**Computed minimum direct gap, ionisation energy and surface energy for films that contain cadmium**

We collect here the minimum direct gap, ionisation energy and surface energy of 19 films that contain cadmium. r2SCAN calculations in GPAW provide every value.

```
crystal,crystal structure,film,minimum direct gap (eV),ionisation energy (eV),surface energy (J/m²)
CdZnS2(11-20),R3m,11.8 Å,2.266,6.237,0.421
CdHgSeS(11-20),R3m,8.6 Å,1.388,5.894,0.290
Cd5SeS4(100),Imm2,8.3 Å,1.995,6.199,0.432
MgCdS2(11-20),R3m,4.1 Å,3.250,6.656,0.486
Cd2TeSe(110),Pmn2_1,8.0 Å,1.306,5.627,0.538
Cd3SeS2(100),Imm2,8.4 Å,1.956,6.165,0.415
CdPbSeS(10-10),P6_3mc,3.6 Å,1.997,5.287,0.297
Zn2CdO3(110),Cmc2_1,10.1 Å,1.088,5.798,1.064
CdSiTeC(11-20),R3m,7.8 Å,0.917,5.225,0.450
CdHg2Te3(11-20),P3m1,9.2 Å,1.212,5.285,0.185
Zn2CdSeS2(100),I-4m2,7.9 Å,2.270,6.085,0.455
MgCd2S3(100),Pmn2_1,6.1 Å,2.624,6.255,0.561
CdGeAs2(110),I-42d,6.4 Å,0.702,5.355,0.600
ZnCd2Te2Se(010),Imm2,4.4 Å,1.879,5.457,0.264
MgCdSeS(11-20),P3m1,10.4 Å,2.464,6.165,0.437
Cd3Se2S(010),Cmc2_1,3.7 Å,2.194,5.867,0.304
CdCN2(10-10),R-3m,6.1 Å,0.802,5.426,0.783
KCdSb(100),P4/nmm,9.6 Å,0.793,3.296,0.364
CdF2(111),fluorite,9.3 Å,4.143,8.677,0.469
```

The ionisation energy and the minimum direct gap mostly rise together in this table. One exception involves Zn2CdO3(110) and CdPbSeS(10-10). Although Zn2CdO3(110) has the higher ionisation energy, with 5.798 eV against 5.287 eV, its minimum direct gap of 1.088 eV is smaller than that of CdPbSeS(10-10), 1.997 eV. We also find the reverse behaviour for Cd5SeS4(100) and Zn2CdSeS2(100): the ionisation energy of Cd5SeS4(100) (6.199 eV) is higher than that of Zn2CdSeS2(100) (6.085 eV), but the minimum direct gap of Cd5SeS4(100) (1.995 eV) is smaller than that of Zn2CdSeS2(100) (2.270 eV). Averaged over the 3 crystals that contain magnesium, the minimum direct gap comes to 2.779 eV, compared with 1.682 eV for the rest.